Table of work function and density of states near the Fermi level for films with (001) faces

The work function and density of states near the Fermi level below were calculated for 15 films with (001) faces with PBEsol, using GPAW 26.7.0. All crystal structures had been relaxed with another method, r2SCAN, before these runs.

| crystal | crystal structure | film | work function (eV) | DOS within 0.2 eV of the Fermi level (states/eV per atom) |
|---|---|---|---|---|
| YS(001) | rock salt | 10.9 Å | 2.607 | 0.51 |
| Ti2VN3(001) | I4/mmm | 18.8 Å | 3.266 | 0.53 |
| Ta8Au(001) | I4/mmm | 3.4 Å | 3.968 | 1.33 |
| MnAl12(001) | Im-3 | 11.1 Å | 3.977 | 0.40 |
| Hf2TiC3(001) | I4/mmm | 13.5 Å | 4.132 | 0.16 |
| YSb(001) | rock salt | 12.2 Å | 4.159 | 0.12 |
| TiTa2C3(001) | Immm | 9.3 Å | 4.168 | 0.35 |
| PtSn4(001) | Ccce | 12.8 Å | 4.239 | 0.47 |
| Ti2NbWO8(001) | Immm | 10.2 Å | 4.356 | 0.66 |
| VC(001) | rock salt | 22.6 Å | 4.368 | 0.56 |
| TaAg(001) | P4/nmm | 6.0 Å | 4.725 | 2.11 |
| PtGe(001) | Pnma | 9.1 Å | 4.740 | 0.43 |
| GaP(001) | rock salt | 10.2 Å | 4.758 | 0.49 |
| PdSe2(001) | Pa-3 | 12.5 Å | 5.057 | 0.43 |
| Au8Pt(001) | I4/mmm | 8.1 Å | 5.062 | 0.30 |

No clear trend connects density of states near the Fermi level with work function in this table.